## Minimum optical phonon frequency, volume per atom and bulk modulus across a set of crystals that contain titanium

For 8 crystals that contain titanium the table gives minimum optical phonon frequency, volume per atom and bulk modulus. The numbers were calculated with PBEsol, run in the unnamed code.

| crystal | structure | min. optical phonon at Γ (cm⁻¹) | volume per atom (Å³) | bulk modulus (GPa) |
|---|---|---|---|---|
| Ti2NbMoN4 | Cmmm | -142.10 | 9.76 | 324.6 |
| ZrTi2NbN4 | P4/mmm | 129.60 | 10.33 | 292.5 |
| Ti3W5 | R32 | 92.62 | 15.86 | 231.7 |
| TiNbMo2 | Cmmm | 93.86 | 15.85 | 209.2 |
| Ba2HfTiO6 | P4/mmm | -265.53 | 13.48 | 174.2 |
| Ti2AsC | R-3m | 172.64 | 13.09 | 172.3 |
| TiTa2NbGe4 | I-4m2 | 21.91 | 17.38 | 152.1 |
| Ba3HfTi2O9 | Cmm2 | 89.54 | 13.28 | 148.5 |

Plot minimum optical phonon frequency against volume per atom for this set and you get a scatter without an obvious trend. The highest minimum optical phonon frequency belongs to Ti2AsC, at 172.64 cm⁻¹, and the lowest minimum optical phonon frequency to Ba2HfTiO6, at -265.53 cm⁻¹. In this table, a negative phonon frequency stands for an imaginary one. An imaginary frequency means the structure is not stable in this form.